Using UPET 0.3.1 at the PET-OMat-S level, we calculated the volume per atom, shear modulus and density of 10 crystals of space group Cm that contain arsenic. The values are listed below. Note the mean atomic mass column: it comes straight from the formula rather than from the calculations.

| crystal | mean atomic mass (u) | volume per atom (Å³) | shear modulus (GPa) | density (g/cm³) |
|---|---|---|---|---|
| Al2GaAsP2 | 43.43 | 21.8 | 44 | 3.3 |
| Al5Sb3AsP | 60.61 | 26.7 | 33 | 3.8 |
| Al3Sb2As | 66.56 | 27.9 | 31 | 4.0 |
| GaIn2AsP2 | 72.71 | 25.6 | 32 | 4.7 |
| Ga2InSbAs2 | 87.64 | 27.7 | 29 | 5.3 |
| In2CdSnAs3P | 89.56 | 28.8 | 25 | 5.2 |
| AlGa3In2Sb4As2 | 91.89 | 30.0 | 26 | 5.1 |
| TaNbAsP | 94.94 | 16.9 | 100 | 9.3 |
| AlGaIn4Sb4As2 | 99.41 | 31.8 | 23 | 5.2 |
| Ga4Bi2AsP | 100.34 | 27.8 | 24 | 6.0 |

- There is a general tendency for the shear modulus to fall as the volume per atom rises: a larger volume per atom mostly goes with a lower shear modulus.
- The trend does not hold everywhere. Compare AlGa3In2Sb4As2 and Ga4Bi2AsP, with a volume per atom of 30.0 Å³ and 27.8 Å³ respectively. Although AlGa3In2Sb4As2 has the larger volume per atom, its shear modulus of 26 GPa is higher than the 24 GPa found for Ga4Bi2AsP.
- The mean volume per atom is 24.6 Å³ among the 6 crystals that contain phosphorus and 29.4 Å³ among the remainder.
- AlGaIn4Sb4As2 has the largest volume per atom in the table, at 31.8 Å³, whereas the smallest volume per atom belongs to TaNbAsP, at 16.9 Å³.